Overview of elastic constant C13 and Debye temperature in crystals of space group R-3m

For 13 crystals of space group R-3m, the table gives the elastic constant C13 and Debye temperature calculated with PET-OMat-S in UPET.

| crystal | C13 (GPa) | elastic Debye temperature (K) |
|---|---|---|
| SiC | -81.38 | 1167 |
| SiSn4 | 19.52 | 220 |
| MnCo2Ni2 | 32.66 | 494 |
| Ac4CuHgGe2 | 36.38 | 144 |
| Y4Se3 | 53.97 | 271 |
| ScVAs2 | 72.45 | 353 |
| EuMnO2 | 73.74 | 338 |
| CoPdSe2 | 79.86 | 242 |
| CoCu2Ag | 80.54 | 309 |
| HfNbSi2 | 114.16 | 293 |
| Rh4PbAs | 137.26 | 204 |
| Zr2Hf2TiN5 | 163.75 | 567 |
| TaNbCN | 200.98 | 522 |

Debye temperature shows no clear dependence on elastic constant C13 here. Of the crystals in the table, 3 contain silicon. Their mean elastic constant C13 is 17.43 GPa, while the remaining ones average 93.16 GPa. Elastic constant C13 ranges from -81.38 GPa for SiC to 200.98 GPa for TaNbCN.